For 7 sheets that contain antimony, the table gives the interlayer binding energy and band gap that Quantum ESPRESSO 7.5 yields at the PBE+D3(BJ) level.

| crystal | form | binding energy of the two layers (J/m²) | band gap (eV) |
|---|---|---|---|
| BiSbTe2Se | parallel, Te over Se | 0.44 | 0.43 |
| Sb2Te2Se | turned 180°, Te over Sb | 0.42 | 0.38 |
| BiSbS3 | turned 180°, S over S | 0.20 | 0.76 |
| BiSbTe2S | turned 180°, Te over Te | 0.24 | 0.65 |
| Sb2TeSeS | turned 180°, Te over Sb | 0.39 | 0.34 |
| Sb2Te3 | turned 180°, Te over Te | 0.24 | 0.55 |
| BiSbTe3 | parallel, Te over Sb | 0.39 | 0.55 |

Of all entries, BiSbS3 has the largest band gap, at 0.76 eV, and Sb2TeSeS has the smallest, at 0.34 eV. Crystals with a larger band gap mostly have a lower interlayer binding energy.

An exception is BiSbTe2Se, whose band gap of 0.43 eV is larger than that of Sb2TeSeS (0.34 eV), while its interlayer binding energy, 0.44 J/m², is higher than that of Sb2TeSeS, 0.39 J/m². For the 3 crystals that contain selenium, the mean band gap is 0.38 eV, while the remaining crystals average 0.63 eV.